**Computed values of formation energy, density and volume per atom for crystals with the zinc-blende structure**

In the table that follows, 9 crystals with the zinc-blende structure are listed together with their formation energy, density and volume per atom, as calculated with MACE-MPA-0+D3(BJ) in MACE. The mean atomic mass is included for comparison. It is obtained from the formula rather than from the calculations.

| crystal | formation energy (eV/atom) | density (g/cm³) | mean atomic mass (u) | volume per atom (Å³) |
|---|---|---|---|---|
| HgSe | -0.1930 | 7.806 | 139.78 | 29.7 |
| HgO | -0.3394 | 9.819 | 108.29 | 18.3 |
| CsBr | -1.8849 | 2.695 | 106.41 | 65.6 |
| InAs | -0.1824 | 5.481 | 94.87 | 28.7 |
| ZnS | -0.8726 | 4.152 | 48.72 | 19.5 |
| BAs | -0.0470 | 5.240 | 42.87 | 13.6 |
| ZnO | -1.5708 | 5.556 | 40.69 | 12.2 |
| BeS | -1.1533 | 2.445 | 20.54 | 13.9 |
| AlN | -1.5416 | 3.241 | 20.49 | 10.5 |

The values of the volume per atom extend from 10.5 Å³, obtained for AlN, up to 65.6 Å³, obtained for CsBr. The mean atomic mass and the volume per atom are broadly related in the same sense, a higher mean atomic mass usually going with a larger volume per atom. An exception is provided by HgO and InAs. The mean atomic mass is higher for HgO, at 108.29 u compared with 94.87 u, yet the volume per atom of HgO is smaller, at 18.3 Å³ compared with 28.7 Å³. The crystals HgO and CsBr have nearly the same mean atomic mass (108.29 u and 106.41 u), yet their volumes per atom differ clearly (18.3 Å³ and 65.6 Å³).